Calculated work function and net spin moment per atom for 15 films that contain iron are tabulated here. Method: WC, program: SIESTA. Relaxation was done separately, with PBE, ahead of these calculations.

```
crystal          crystal structure                    film  work function (eV)  net moment per atom (μB)
TiFeSb4(100)                  I422                   6.6 Å               4.828                     0.282
FeCoB2(100)                 Pmn2_1                   7.5 Å               4.938                     0.296
FeNiB2(010)                   Amm2                   8.7 Å               4.560                     0.336
Fe3Co2B5(010)                    –  7 Å, Co at the surface               5.099                     0.412
ZnFeNiSn(110)                 P4mm                   6.4 Å               4.299                     0.669
FeB(010)                         –  7 Å, Fe at the surface               4.743                     0.702
Mn2Fe3B5(010)                    –  7 Å, Mn at the surface               4.474                     0.839
Fe2TeSe(11-20)               P-6m2                   6.0 Å               5.040                     1.166
FeNi3(111)              Cu3Au type                   8.2 Å               4.978                     1.217
FeCo2Pt3(010)                 C2/m                   5.7 Å               4.904                     1.449
Fe2NiPt(110)                  Pmmm                   6.4 Å               4.865                     1.746
Fe3Ni2(001)                   C2/m                  16.5 Å               4.369                     1.883
MnFe2CoNi2(001)               P2/m                  12.2 Å               4.717                     2.026
Fe3Pd(010)                    Cmmm                   4.2 Å               4.676                     2.238
FeCo(110)                CsCl type                  12.1 Å               4.719                     2.268
```

The work function is largest for Fe3Co2B5(010) and smallest for ZnFeNiSn(110), at 5.099 eV and 4.299 eV. In this set, the net spin moment per atom does not follow the work function in any clear way. The work function of FeB(010) is 4.743 eV, that of MnFe2CoNi2(001) is 4.717 eV, nearly the same. The net spin moment per atom is 0.702 μB for FeB(010) but 2.026 μB for MnFe2CoNi2(001).